**Computed formation energy and band gap in crystals that contain chlorine**

Here you find 9 crystals that contain chlorine with their formation energy and band gap, all calculated with r2SCAN using VASP.

| crystal | structure | formation energy (eV/atom) | band gap (eV) |
|---|---|---|---|
| Pt2NCl | P-4m2 | 0.2618 | 0.000 |
| Cs4GeSnCl12 | R-3m | -1.7179 | 2.848 |
| RbKTiCl6 | F-43m | -2.0884 | 2.451 |
| Bi4Se4ICl3 | Pm | -0.7022 | 1.780 |
| LaB2ClO4 | P-1 | -2.9887 | 5.088 |
| CsAgCl2 | P4/nmm | -1.4577 | 2.797 |
| RbKInAgCl6 | F-43m | -1.6000 | 1.518 |
| MgZnAsCl | P3m1 | -0.6711 | 0.000 |
| Cs4Bi3Cl3 | Cm | -1.2010 | 0.000 |

I see a tendency for band gap and formation energy to move in opposite directions, with some exceptions. Among the exceptions I count Cs4GeSnCl12 and RbKTiCl6. Here the crystal with the larger band gap, Cs4GeSnCl12 (2.848 eV against 2.451 eV), has the higher formation energy (-1.7179 eV/atom against -2.0884 eV/atom).